For 15 films that contain oxygen, the table shows the electron affinity, mean nearest-neighbour distance, ionisation energy and minimum direct gap. These were obtained from PBEsol calculations in Quantum ESPRESSO.

| crystal | crystal structure | film | electron affinity (eV) | mean nearest-neighbour distance (Å) | ionisation energy (eV) | minimum direct gap (eV) |
|---|---|---|---|---|---|---|
| Y2Si2O7(110) | C2/m | 10.7 Å | 2.076 | 1.7379 | 6.36 | 4.3 |
| ZrO2(100) | P4_2/mnm | 9.7 Å | 3.626 | 2.0065 | 7.60 | 4.0 |
| Al3GaO6(0001) | – | 9 Å, Ga at the surface | 2.416 | 1.8215 | 6.37 | 4.0 |
| Sc2HfGeO7(010) | Cm | 13.2 Å | 2.856 | 1.8791 | 6.78 | 3.9 |
| SiO2(0001) | P3_121 | 5.4 Å | 4.737 | 1.5763 | 8.27 | 3.6 |
| PbSO3(010) | P2_1/m | 10.6 Å | 3.051 | 1.7258 | 6.13 | 3.1 |
| ScInO3(0001) | R-3 | 19.2 Å | 3.300 | 2.0608 | 6.28 | 3.0 |
| La3YO6(11-20) | P3m1 | 7.7 Å | 1.290 | 2.2506 | 4.12 | 2.9 |
| LaGaO3(100) | Pnma | 11.0 Å | 3.299 | 2.0341 | 6.00 | 2.8 |
| CdTiO3(10-11) | R-3 | 8.7 Å | 3.577 | 1.9075 | 6.22 | 2.7 |
| TaPO5(100) | – | 10 Å, O at the surface | 5.037 | 1.6284 | 7.55 | 2.7 |
| SnSiO4(010) | P2_1/c | 4.6 Å | 5.904 | 1.7635 | 8.11 | 2.2 |
| Al4GeO8(001) | C2/m | 22.7 Å | 4.545 | 1.7947 | 6.66 | 2.1 |
| SrZnO2(001) | Pnma | 16.9 Å | 3.372 | 2.0745 | 5.34 | 2.0 |
| ZnCdO2(100) | Pmn2_1 | 8.5 Å | 5.063 | 1.9791 | 5.81 | 0.7 |

The mean nearest-neighbour distance ranges from 1.5763 Å for SiO2(0001) to 2.2506 Å for La3YO6(11-20). The mean nearest-neighbour distance and the ionisation energy tend to move in opposite directions. Where the mean nearest-neighbour distance is larger, the ionisation energy is mostly lower. ZrO2(100) does not fit the pattern when set beside PbSO3(010). Its mean nearest-neighbour distance is larger (2.0065 Å against 1.7258 Å). Its ionisation energy is higher (7.60 eV against 6.13 eV). Y2Si2O7(110) and SnSiO4(010) are close in mean nearest-neighbour distance (1.7379 Å, 1.7635 Å). They differ clearly in ionisation energy (6.36 eV, 8.11 eV).